# Calculated density, effective hole mass and volume per atom of crystals of 5 elements

The table lists 11 crystals of 5 elements with their density, effective hole mass and volume per atom. All values were calculated with r2SCAN in VASP 6.6.1.

```
crystal        structure  density (g/cm³)  hole mass (mₑ)  volume per atom (Å³)
Y2ScAlInN5          Imm2             5.78           0.476                  12.5
Zr2HfTiS6O2           C2             3.98           0.806                  22.0
Al3GaSb2AsP           Pm             4.11           0.258                  25.2
Ti4PdPt3Si3Sn        R3m             8.57           0.720                  17.5
Al3Ga3Sb2As3P         Cm             4.50           0.193                  24.3
YScAlInN4           P2/m             5.88           0.837                  11.7
Cs2SnPbBr2Cl4     I4/mmm             3.99           0.142                  37.2
CsKTiAg2Te4         Pma2             4.96           0.440                  35.2
ZrHfSiGeO8           P-1             6.51           1.727                  10.6
Cs2CdSnBr2Cl4     I4/mmm             3.96           0.526                  33.4
Sc2NbPb4BiO12       Pmm2             8.23           0.721                  14.2
```

The effective hole mass is largest for ZrHfSiGeO8 (1.727 mₑ) and smallest for Cs2SnPbBr2Cl4 (0.142 mₑ). The volume per atom and the effective hole mass tend to move in opposite ways. A larger volume per atom usually comes with a smaller effective hole mass. Among the departures from this tendency is Zr2HfTiS6O2. Its volume per atom of 22.0 Å³ exceeds the 12.5 Å³ of Y2ScAlInN5, whereas its effective hole mass (0.806 mₑ) is larger than the 0.476 mₑ found for Y2ScAlInN5. Compare CsKTiAg2Te4 with Al3Ga3Sb2As3P as well. Their volumes per atom are 35.2 Å³ and 24.3 Å³, so the volume per atom of CsKTiAg2Te4 is larger. Their effective hole masses are 0.440 mₑ and 0.193 mₑ. The effective hole mass of CsKTiAg2Te4 is thus larger, which again goes against the trend. The mean effective hole mass is 1.085 mₑ for the 3 crystals that contain oxygen, and 0.449 mₑ for the rest.